# Point defects in crystals that contain aluminium: defect formation energy, outward shift of the neighbours and gap between filled and empty levels

For 7 point defects in crystals that contain aluminium, I give the defect formation energy, outward shift of the neighbours and gap between filled and empty levels below. These are calculated values, obtained with r2SCAN+rVV10 as implemented in the unnamed plane-wave code.

| crystal | crystal structure | defect | defect formation energy (eV) | mean outward shift of neighbours (Å) | gap between filled and empty levels (eV) |
|---|---|---|---|---|---|
| Li3AlGa2Se3S3 | Cm | Li vacancy (site 2 of 2), cell of 35 atoms | 2.81 | 0.03 | 0.000 |
| ScZn3AlO6 | R3m | Al-on-Zn antisite (site 2 of 3), cell of 33 atoms | -2.02 | -0.17 | 0.000 |
| Na7Al3O8 | P-1 | Al vacancy (site 3 of 3), cell of 35 atoms | 12.22 | 0.30 | 0.225 |
| Al2CuAuO4 | P-6m2 | O vacancy (next to 3 Al and 1 Cu), cell of 31 atoms | 6.18 | -0.09 | 1.397 |
| Al3InP4 | I-42m | In-on-Al antisite (site 1 of 2), cell of 32 atoms | 0.83 | 0.14 | 1.922 |
| ZnAlGaSe4 | I-4 | Ga-on-Al antisite, cell of 35 atoms | 0.75 | 0.02 | 2.446 |
| ScAlGaInO6 | R3 | Al-on-In antisite, cell of 40 atoms | -3.10 | -0.17 | 4.051 |

On the whole, the outward shift of the neighbours follows the defect formation energy: a higher defect formation energy mostly comes with a larger outward shift of the neighbours. I note an exception in the O vacancy in Al2CuAuO4 and the In-on-Al antisite in Al3InP4. The defect formation energy is 6.18 eV for the O vacancy in Al2CuAuO4 and 0.83 eV for the In-on-Al antisite in Al3InP4, and the outward shift of the neighbours is -0.09 Å and 0.14 Å, so the outward shift of the neighbours of the O vacancy in Al2CuAuO4 is smaller.

Neutral defects only. The energies assume atoms are exchanged with the pure elements.